Listed here are effective hole mass and lattice parameter a for 8 crystals of space group P-43m that contain selenium. The values were obtained from calculations with PBE in SIESTA.

```
crystal     hole mass (mₑ)  a (Å)
NbTl6AsSe8             1.1  8.083
Na3CaLaSe4             1.4  6.711
Na3CaYSe4              1.2  6.568
Na3CaLuSe4             1.1  6.525
Mg4TeSe3               0.5  6.165
Cd4SeS3                0.3  5.968
TaCu3Se4               0.7  5.731
Zn4SeS3                0.3  5.508
```

The largest lattice parameter a in the table is found for NbTl6AsSe8 (8.083 Å), the smallest for Zn4SeS3 (5.508 Å). In general, the lattice parameter a is larger where the effective hole mass is larger. Not all crystals follow this pattern. For Na3CaYSe4, the effective hole mass is 1.2 mₑ and thus larger than the 1.1 mₑ of NbTl6AsSe8, while the lattice parameter a of Na3CaYSe4 (6.568 Å) is smaller than that of NbTl6AsSe8 (8.083 Å).